**Bulk modulus, formation energy, transverse speed of sound and longitudinal speed of sound in crystals that contain lanthanum**

The bulk modulus, formation energy, transverse speed of sound and longitudinal speed of sound of 9 crystals that contain lanthanum were calculated with LDA, using VASP 6.6.1, and are collected in the table.

| crystal | structure | bulk modulus (GPa) | formation energy (eV/atom) | transverse speed of sound (km/s) | longitudinal speed of sound (km/s) |
|---|---|---|---|---|---|
| La3Y | Cu3Au type | 34.5 | 0.01 | 1.778 | 3.1 |
| LaGe3 | Cu3Au type | 83.0 | -0.51 | 2.575 | 4.5 |
| LaSn3 | Cu3Au type | 68.5 | -0.65 | 2.093 | 3.8 |
| BaLaFe2O6 | Fm-3m | 201.5 | -2.56 | 3.918 | 7.0 |
| LaScAlBiO6 | R3 | 159.5 | -3.22 | 3.413 | 6.1 |
| NaLaTi2O6 | Pmm2 | 206.2 | -3.46 | 4.445 | 8.1 |
| LaScO3 | P-6m2 | 124.6 | -3.56 | 3.052 | 6.4 |
| La2YAlO6 | R-3 | 168.9 | -3.76 | 2.692 | 6.0 |
| LaLuO3 | P3m1 | 149.7 | -3.89 | 2.039 | 4.8 |

A higher bulk modulus generally goes with a higher longitudinal speed of sound in this set. The tendency does not hold for La2YAlO6 relative to LaScO3: with 168.9 GPa against 124.6 GPa, La2YAlO6 has the higher bulk modulus, but its longitudinal speed of sound of 6.0 km/s is lower than that of LaScO3, 6.4 km/s. Among the entries, the highest bulk modulus belongs to NaLaTi2O6, at 206.2 GPa, and the lowest to La3Y, at 34.5 GPa.